All of the numbers in the following table come from calculations with PBE, run in VASP 6.6.1. They give the longitudinal speed of sound, lattice parameter a and band gap of 9 crystals of space group I4/mmm that contain oxygen.

| crystal | longitudinal speed of sound (km/s) | a (Å) | band gap (eV) |
|---|---|---|---|
| Ba2HfO4 | 5.1 | 4.19 | 3.5 |
| Ba2ZrO4 | 5.6 | 4.23 | 3.1 |
| Ba2TiO4 | 5.5 | 4.05 | 1.8 |
| Zr2N2O | 6.9 | 4.03 | 1.6 |
| Sr4P2O | 5.0 | 4.84 | 1.2 |
| Sr4As2O | 4.5 | 4.88 | 1.2 |
| Sr4Sb2O | 4.1 | 5.01 | 1.0 |
| Sr4Bi2O | 3.5 | 5.06 | 0.9 |
| Ti2N2O | 8.4 | 3.79 | 0.6 |

The lattice parameter a and the longitudinal speed of sound generally move in opposite directions here: where the lattice parameter a is larger, the longitudinal speed of sound is usually lower. The comparison of Ba2ZrO4 with Ba2HfO4 goes against the trend. Although Ba2ZrO4 has the larger lattice parameter a of the two, 4.23 Å rather than 4.19 Å, its longitudinal speed of sound is higher: 5.6 km/s against 5.1 km/s. Reading down the column, we find that the longitudinal speed of sound is highest for Ti2N2O, at 8.4 km/s, and lowest for Sr4Bi2O, at 3.5 km/s.

Keep in mind that PBE tends to give band gaps that are smaller than those found in measurements.